The table lists the density of states near the Fermi level and electron mean free path at 300 K of 16 crystals that contain platinum. All values were calculated with PBEsol in the unnamed code.

```
crystal	structure	DOS within 0.2 eV of the Fermi level (states/eV per atom)	electron mean free path at 300 K (nm)
AlCuPt2	P4/mmm	0.2	20
AlPt	R-3m	0.3	23
NiPtSiGe	Pmn2_1	0.3	9
CdPt	P4/mmm	0.3	33
Pt2Sn	I4/mmm	0.4	21
SrGa3Pt	I4mm	0.4	7
TaPt6Mo	P-6m2	0.5	7
PtRhMo2	Pmm2	0.6	9
Pt3W	I4/mmm	0.7	6
CuPtIrRu	P4mm	0.7	12
CuPtIrRu	P3m1	1.0	5
Cu2PtRh	P4mm	1.2	6
PtRu2	P-62m	1.2	3
AuPt3	I4/mmm	1.4	8
PtRh3	I4/mmm	1.5	7
PdPt3	I4/mmm	1.8	5
```

The density of states near the Fermi level is highest for PdPt3, with 1.8 states/eV per atom. It is lowest for AlCuPt2, with 0.2 states/eV per atom. The electron mean free path at 300 K and the density of states near the Fermi level tend to move in opposite directions. Where the electron mean free path at 300 K is longer, the density of states near the Fermi level is mostly lower. The tendency fails for AuPt3 and Pt3W. Of the two, AuPt3 has the longer electron mean free path at 300 K, with 8 nm against 6 nm. But the density of states near the Fermi level of AuPt3 is higher: 1.4 states/eV per atom against 0.7 states/eV per atom.